For 15 point defects in crystals that contain selenium, the gap between filled and empty levels and defect formation energy were calculated with PBEsol, using GPAW 26.7.0. The results are given in the table below.

| crystal | crystal structure | defect | gap between filled and empty levels (eV) | defect formation energy (eV) |
|---|---|---|---|---|
| Zn3SeS2 | P3m1 | S vacancy (site 2 of 4), cell of 35 atoms | 1.427 | 3.81 |
| GeSe2 | Fdd2 | Se vacancy (site 2 of 3), cell of 35 atoms | 1.187 | 0.91 |
| Zn4CdSe4S | R3m | Se interstitial, cell of 31 atoms | 0.940 | 1.54 |
| BiSbTeSe2 | – | Se vacancy (next to 2 Bi and 1 Sb), sheet, cell of 19 atoms | 0.387 | 1.35 |
| KFeSe2 | C2/c | Fe vacancy, cell of 31 atoms | 0.100 | 2.16 |
| BiSbSe3 | – | Sb-on-Se antisite (next to 3 Sb), sheet, cell of 35 atoms | 0.000 | 1.25 |
| Ga2SeS2 | Cc | Li interstitial, cell of 31 atoms | 0.000 | -0.65 |
| BiSbTe2Se | – | Se-on-Sb antisite, sheet, cell of 20 atoms | 0.000 | 1.26 |
| Zn2SeS | R3m | Zn vacancy (next to 3 S and 1 Se), cell of 27 atoms | 0.000 | 3.62 |
| Bi2Te2Se | – | Bi-on-Te antisite, sheet, cell of 35 atoms | 0.000 | 1.30 |
| ScBiTe2Se | – | Bi vacancy, sheet, cell of 19 atoms | 0.000 | 1.59 |
| CdCu2SnSe4 | I-42m | Se-on-Cu antisite, cell of 32 atoms | 0.000 | 1.53 |
| Bi2SeO2 | I4/mmm | Se vacancy, cell of 24 atoms | 0.000 | 2.67 |
| Sb4Te2SeS3 | – | Te vacancy (6-fold site), sheet, cell of 19 atoms | 0.000 | 1.38 |
| Pb2TeSe | C2/m | Pb vacancy (next to 2 Se and 4 Te), cell of 23 atoms | 0.000 | 1.84 |

Of all crystals listed, the S vacancy in Zn3SeS2 has the highest defect formation energy (3.81 eV), while the Li interstitial in Ga2SeS2 has the lowest (-0.65 eV). The defect formation energy and the gap between filled and empty levels show no clear relation in this table.

For the 3 crystals that contain zinc, the defect formation energy averages 2.99 eV. The other crystals average 1.38 eV. Although the defect formation energy of the Se interstitial in Zn4CdSe4S (1.54 eV) is close to that of the Se-on-Cu antisite in CdCu2SnSe4 (1.53 eV), their gap between filled and empty levels differs clearly: 0.940 eV against 0.000 eV.